Calculated mean nearest-neighbour distance and ionisation energy for films with (110) faces

For 8 films with (110) faces, the mean nearest-neighbour distance and ionisation energy were calculated with PBEsol using VASP 6.6.1, and the table gives the results.

\begin{tabular}{lrrrr}
\hline
crystal & crystal structure & film & mean nearest-neighbour distance (Å) & ionisation energy (eV) \\
\hline
LiI(110) & rock salt & 6.3 Å & 2.869 & 5.5 \\
SrMgSe2(110) & P4/mmm & 5.9 Å & 2.759 & 4.8 \\
MgCdS2(110) & P4/mmm & 8.0 Å & 2.600 & 4.8 \\
Ga2SbAs(110) & – & 9 Å, As at the surface & 2.524 & 4.7 \\
InP(110) & zinc blende & 8.3 Å & 2.522 & 5.2 \\
SnS2(110) & I-42d & 10.2 Å & 2.354 & 6.5 \\
AlN(110) & – & 11 Å, Al at the surface & 1.856 & 5.6 \\
InB3P4C8(110) & – & 11 Å, In at the surface & 1.695 & 4.6 \\
\hline
\end{tabular}

At 2.869 Å, the mean nearest-neighbour distance of LiI(110) is the largest in the set, and at 1.695 Å, that of InB3P4C8(110) is the smallest. Across the table, the ionisation energy says little about the mean nearest-neighbour distance.